## Calculated band gaps for crystals that contain selenium

For 10 crystals that contain selenium, we calculated the band gaps with RPBE+D3 in GPAW 26.7.0, and the results are collected below. The crystal structures were relaxed beforehand with PBE+D3(BJ). The mean atomic mass depends only on the formula, so it is not an outcome of the calculations.

```json
[
  {"crystal": "GeSe2", "structure": "CdI2 type", "band gap (eV)": 0.0, "mean atomic mass (u)": 76.9},
  {"crystal": "Sb2Te2Se", "structure": "R-3m", "band gap (eV)": 0.0, "mean atomic mass (u)": 115.5},
  {"crystal": "Ga2Au2TeSe3", "structure": "P3m1", "band gap (eV)": 0.0, "mean atomic mass (u)": 112.2},
  {"crystal": "Ga8Se5S3", "structure": "P3m1", "band gap (eV)": 1.2, "mean atomic mass (u)": 65.6},
  {"crystal": "Ga8SeS7", "structure": "P3m1", "band gap (eV)": 1.6, "mean atomic mass (u)": 53.8},
  {"crystal": "Bi4Sb4Te5Se7", "structure": "P2/m", "band gap (eV)": 0.0, "mean atomic mass (u)": 125.7},
  {"crystal": "GaInSe2", "structure": "P-6m2", "band gap (eV)": 0.6, "mean atomic mass (u)": 85.6},
  {"crystal": "Sb2Se3", "structure": "Pnma", "band gap (eV)": 0.8, "mean atomic mass (u)": 96.1},
  {"crystal": "Ga9In3TeSe2S9", "structure": "P31m", "band gap (eV)": 1.1, "mean atomic mass (u)": 64.4},
  {"crystal": "Bi2Sb2Te3Se3", "structure": "Cm", "band gap (eV)": 0.2, "mean atomic mass (u)": 128.1}
]
```

On the whole, crystals with a higher mean atomic mass have a smaller band gap, though the trend is not strict. Comparing Bi2Sb2Te3Se3 and GeSe2 shows an exception. The mean atomic mass is higher for Bi2Sb2Te3Se3 (128.1 u) than for GeSe2 (76.9 u). The band gap, however, is larger for Bi2Sb2Te3Se3 (0.2 eV) than for GeSe2 (0.0 eV). The mean band gap is 1.3 eV for the 3 crystals that contain sulfur and 0.2 eV for all the others.